**Computed density and density of states near the Fermi level of crystals of space group I4/mmm**

The density and density of states near the Fermi level shown in the table for 13 crystals of space group I4/mmm are not measured but computed, using r2SCAN as implemented in VASP.

| crystal | density (g/cm³) | DOS within 0.2 eV of the Fermi level (states/eV per atom) |
|---|---|---|
| TiW2N3 | 12.3 | 0.432 |
| Li2TlSe2 | 5.6 | 0.505 |
| Rh2IrSn | 14.0 | 1.134 |
| LaNi2P2 | 6.9 | 0.374 |
| HfTi3N4 | 7.8 | 0.407 |
| Sr2CaN2 | 3.6 | 0.576 |
| Al3W2 | 9.7 | 0.430 |
| Pt | 20.9 | 1.096 |
| NbW4 | 16.9 | 0.317 |
| Nb2Se5 | 3.5 | 0.497 |
| TlCu2S2 | 6.8 | 0.567 |
| La2P | 6.2 | 1.185 |
| Eu2HgTe2Se | 7.3 | 1.532 |

- The two ends of the table in density of states near the Fermi level are Eu2HgTe2Se, with 1.532 states/eV per atom, and NbW4, with 0.317 states/eV per atom, the former having the highest density of states near the Fermi level and the latter the lowest density of states near the Fermi level.
- No clear trend emerges when the density of states near the Fermi level is set against the density for the crystals listed here.
- The 3 crystals that contain tungsten have a mean density of states near the Fermi level of 0.393 states/eV per atom, compared with 0.787 states/eV per atom for the remaining ones.